Here we look at 13 crystals that contain bismuth. For each one, the elastic constant C13, density of states near the Fermi level and mean nearest-neighbour distance were computed with PBEsol, using the unnamed plane-wave code, and the results are collected in the table.

| crystal | C13 (GPa) | DOS within 0.2 eV of the Fermi level (states/eV per atom) | mean nearest-neighbour distance (Å) |
|---|---|---|---|
| Ti2TaBi (P4/mmm) | 81.99 | 0.77 | 2.87 |
| AuBi (NiAs type) | 67.00 | 0.39 | 2.87 |
| Zr4Bi4C (I4/mmm) | 56.92 | 0.99 | 2.68 |
| Gd4BiSbO4 (P4/mmm) | 37.81 | 0.15 | 2.49 |
| Al2InBiAs2 (P3m1) | 35.13 | 0.20 | 2.56 |
| MgSn2Bi2 (R-3m) | 33.68 | 0.36 | 3.05 |
| GaIn2Bi3 (I-4m2) | 31.03 | 0.13 | 2.83 |
| Pb4Bi2O (I4/mmm) | 29.80 | 0.24 | 2.74 |
| Ga2InBi2P (P3m1) | 28.79 | 0.16 | 2.59 |
| LiCdBi (P4/nmm) | 28.72 | 0.35 | 2.97 |
| LiIn2BiSe2 (I-4m2) | 26.82 | 0.11 | 2.63 |
| Gd2BiN (P4/nmm) | 23.95 | 0.10 | 2.50 |
| Al4Bi3Sb (I4mm) | 20.81 | 0.19 | 2.81 |

In this table, elastic constant C13 and density of states near the Fermi level tend to move in the same direction, with a higher elastic constant C13 in most cases pairing with a higher density of states near the Fermi level. Not every pair follows this rule. Gd4BiSbO4 has a higher elastic constant C13 than LiCdBi (37.81 GPa against 28.72 GPa), yet its density of states near the Fermi level is lower: 0.15 states/eV per atom against 0.35 states/eV per atom.